For each of 8 films with (001) faces, the table records the ionisation energy, electron affinity and surface energy as calculated with PBE in GPAW.

```
crystal,crystal structure,film,ionisation energy (eV),electron affinity (eV),surface energy (J/m²)
RbBH4(001),F-43m,7.0 Å,6.567,0.980,0.08
NaCl(001),rock salt,14.0 Å,6.740,1.743,0.14
AlPO4(001),P2_1,4.5 Å,8.232,2.728,0.43
NaBiSe2(001),Fd-3m,6.0 Å,4.911,3.257,0.17
TiWO4(001),P2/c,9.8 Å,5.197,4.735,0.67
AlInO3(001),C2/m,5.9 Å,6.447,5.391,1.15
ZnSn2O5(001),Cmcm,15.6 Å,6.490,5.784,1.51
GeO2(001),P4_2/mnm,7.3 Å,7.045,6.606,2.09
```

On the whole, the electron affinity is larger where the surface energy is higher. Compared with NaBiSe2(001), AlPO4(001) has the higher surface energy (0.43 J/m² against 0.17 J/m²) and yet the smaller electron affinity (2.728 eV against 3.257 eV). Splitting the table gives a mean surface energy of 1.17 J/m² for the 5 crystals that contain oxygen and of 0.13 J/m² for all others. The surface energy ranges from 0.08 J/m² for RbBH4(001) to 2.09 J/m² for GeO2(001).